A comparison of density and lattice parameter a across crystals of space group Pmn2_1 that contain germanium

For 11 crystals of space group Pmn2_1 that contain germanium, the density and lattice parameter a were calculated with LDA, using GPAW, and the results are collected in the following table. Of the quantities listed, only the mean atomic mass is independent of the calculations, since it is fixed by the formula.

```
crystal   density (g/cm³)  a (Å)  mean atomic mass (u)
SiGe2                4.49  3.928                 57.78
Si3Ge                3.20  3.862                 39.22
PtIrGe2             14.39  3.646                133.14
NiPtGe2             11.51  3.566                 99.76
NiPdGe2              9.10  3.487                 77.59
NiIrSiGe            10.83  3.484                 87.91
CoPtSiGe            10.86  3.458                 88.68
NiPdSiGe             8.13  3.361                 66.46
CoPdSiGe             8.29  3.305                 66.52
CoIrSiGe            11.00  3.257                 87.97
CoNiSiGe             7.58  3.200                 54.59
```

Of the crystals listed, SiGe2 has the largest lattice parameter a, at 3.928 Å, and CoNiSiGe the smallest lattice parameter a, at 3.200 Å. The density and the lattice parameter a show no discernible correlation here. Volumes calculated with LDA tend to be slightly smaller than measured ones, so the densities are correspondingly a little too high.